**Crystals that contain oxygen: band gap and effective electron mass**

For 6 crystals that contain oxygen, the table gives band gap and effective electron mass. Everything in it was computed with TASK in GPAW 26.7.0. Structural relaxation was done separately, with HSE06, before any of these values were calculated. The mean atomic mass doesn't come out of the calculations at all. It is fixed by the formula.

| crystal | band gap (eV) | electron mass (mₑ) | mean atomic mass (u) |
|---|---|---|---|
| HfO2 (P4_2/nmc) | 5.97 | 0.86 | 70.2 |
| SrMnTeO6 (P312) | 2.39 | 2.22 | 40.7 |
| BaSr3O4 (Pm-3m) | 3.97 | 0.52 | 58.0 |
| ZnO (wurtzite) | 2.04 | 0.25 | 40.7 |
| Sr3CaO4 (Pm-3m) | 4.95 | 0.56 | 45.9 |
| LuScAs2O8 (I-4m2) | 5.60 | 0.78 | 41.5 |

The largest band gap here belongs to HfO2, at 5.97 eV. The smallest band gap belongs to ZnO, at 2.04 eV. Going up in mean atomic mass, the band gap mostly goes up as well: a higher mean atomic mass tends to come with a larger band gap. One exception is BaSr3O4 compared with LuScAs2O8: the mean atomic mass of BaSr3O4 is higher (58.0 u against 41.5 u), but its band gap is smaller, at 3.97 eV against 5.60 eV. Compare SrMnTeO6 (mean atomic mass 40.7 u, band gap 2.39 eV) with LuScAs2O8 (mean atomic mass 41.5 u, band gap 5.60 eV): close in the first, clearly apart in the second.